## Calculated density, mean nearest-neighbour distance and formation energy of crystals that contain tellurium

Calculations with PBE+D3(BJ) in VASP were carried out for 14 crystals that contain tellurium. The resulting density, mean nearest-neighbour distance and formation energy are summarized in the table. The mean atomic mass is not a result of the calculations but follows directly from the chemical formula.

| crystal | structure | density (g/cm³) | mean atomic mass (u) | mean nearest-neighbour distance (Å) | formation energy (eV/atom) |
|---|---|---|---|---|---|
| Li2TeH2O | Pm | 3.480 | 26.58 | 1.57 | −0.96 |
| P2Te2O | P4/nmm | 5.637 | 66.63 | 2.38 | 0.03 |
| Nb2TeSeS2 | P3m1 | 6.079 | 76.08 | 2.56 | −0.88 |
| ZrTeSe | P6_3mc | 6.118 | 99.27 | 2.76 | −0.99 |
| AlSbTe3 | R3m | 6.155 | 106.31 | 2.86 | −0.23 |
| Sc2Sb2Te3Se3 | Pm | 6.242 | 95.31 | 2.84 | −0.73 |
| Ag2TeO4 | Fddd | 6.253 | 58.19 | 1.98 | −0.49 |
| Sb6Te8Se | Cm | 6.551 | 122.02 | 2.99 | −0.14 |
| Mo4Te3SeS4 | Cm | 6.700 | 81.15 | 2.49 | −0.64 |
| CuTe | Pmmn | 7.453 | 95.57 | 2.59 | −0.01 |
| WMoTe4 | Pm | 8.938 | 131.70 | 2.74 | −0.16 |
| NbW3Te2Se6 | Pm | 8.939 | 114.45 | 2.57 | −0.50 |
| NbW3Te2Se6 | P3m1 | 8.954 | 114.45 | 2.58 | −0.49 |
| Re2TeSe3 | P-3m1 | 10.117 | 122.82 | 2.56 | −0.01 |

The highest density in the table is found for Re2TeSe3 (10.117 g/cm³), and the lowest density for Li2TeH2O (3.480 g/cm³). In most cases, the density is higher where the mean atomic mass is higher. One deviation is seen for AlSbTe3 compared with Mo4Te3SeS4: the mean atomic mass is higher for AlSbTe3 (106.31 u) than for Mo4Te3SeS4 (81.15 u), whereas the density of AlSbTe3 (6.155 g/cm³) is lower than that of Mo4Te3SeS4 (6.700 g/cm³). The lower density of AlSbTe3 compared with Mo4Te3SeS4 is due to its larger volume per atom, 28.7 Å³ against 20.1 Å³. This outweighs the heavier atoms of AlSbTe3. Likewise, the mean atomic mass of ZrTeSe is higher than that of Ag2TeO4 (99.27 u compared with 58.19 u), whereas its density is lower (6.118 g/cm³ against 6.253 g/cm³). The 3 crystals that contain tungsten have a mean density of 8.944 g/cm³, compared with 6.435 g/cm³ for the remaining crystals.